### Transverse speed of sound and Young's modulus in a set of crystals that contain selenium

Here are transverse speed of sound and Young's modulus for 11 crystals that contain selenium. Every value was calculated with SevenNet-0+D3(BJ), using SevenNet 0.13.0.

\begin{tabular}{lrrr}
\hline
crystal & structure & transverse speed of sound (km/s) & Young's modulus (GPa) \\
\hline
CuBSeS & I2\_12\_12\_1 & 2.482 & 86 \\
CuBSeS & P-4 & 2.475 & 85 \\
ZnGa2Se2S2 & Cmm2 & 2.240 & 59 \\
Al2GaInSe6 & R3 & 1.892 & 54 \\
ZnIn2Se2S2 & Cmm2 & 1.862 & 44 \\
Mg3ZnCd2Se6 & P1 & 1.846 & 41 \\
ZnIn2Se4 & Ama2 & 1.639 & 38 \\
ZrHf3Se8 & P-42m & 1.275 & 36 \\
MgMnSe2 & P-4m2 & 1.690 & 31 \\
MnCdSe2 & R3m & 1.434 & 29 \\
In2Sb2Te5Se & R3m & 1.041 & 20 \\
\hline
\end{tabular}

There is a tendency for transverse speed of sound and Young's modulus to rise together: where the transverse speed of sound is higher, the Young's modulus is usually higher too. Compare MgMnSe2 with ZnIn2Se4: MgMnSe2 has the higher transverse speed of sound, 1.690 km/s against 1.639 km/s, while its Young's modulus of 31 GPa is lower than the 38 GPa of ZnIn2Se4. For In2Sb2Te5Se the transverse speed of sound is 1.041 km/s, the lowest in the set, whereas CuBSeS (I2_12_12_1) reaches 2.482 km/s, the highest. Splitting the table, the 4 crystals that contain sulfur average 2.265 km/s in transverse speed of sound, and the others 1.545 km/s.